Calculations with MACE-MPA-0 in MACE have now been completed for 10 crystals that contain arsenic, and the table presents the resulting volume per atom, bulk modulus, minimum optical phonon frequency and shear modulus.

| crystal | structure | volume per atom (Å³) | bulk modulus (GPa) | min. optical phonon at Γ (cm⁻¹) | shear modulus (GPa) |
|---|---|---|---|---|---|
| FeSiAs | half-Heusler | 14.018 | 109.95 | 166.54 | 8.7 |
| SrMnCoAs2 | I-4m2 | 18.911 | 62.11 | 98.38 | 30.5 |
| MnCoSb2As2 | Pm | 18.563 | 64.75 | 93.55 | 51.4 |
| ScNi6AsP3 | P-6m2 | 12.439 | 157.77 | 87.18 | 58.5 |
| AlGa5As2P4 | Cm | 21.702 | 80.70 | 78.45 | 42.1 |
| AlGa2SbAs2 | Imm2 | 25.544 | 57.06 | 67.47 | 28.4 |
| BaSrAl2As2 | Pm | 27.686 | 43.23 | 66.14 | 19.9 |
| CrW2As2C | Amm2 | 13.986 | 130.44 | 52.97 | 48.8 |
| Al3Ga3As4N2 | P3m1 | 18.949 | 75.48 | 42.31 | 27.2 |
| AlIn5SbAs5 | Pm | 29.626 | 51.33 | 38.88 | 20.9 |

Crystals with a larger volume per atom tend to have a lower bulk modulus, although the relation is not strict. The comparison of AlGa5As2P4 with SrMnCoAs2 runs against this tendency. Although the volume per atom of AlGa5As2P4 is larger, at 21.702 Å³ compared with 18.911 Å³, its bulk modulus of 80.70 GPa is higher than the 62.11 GPa of SrMnCoAs2.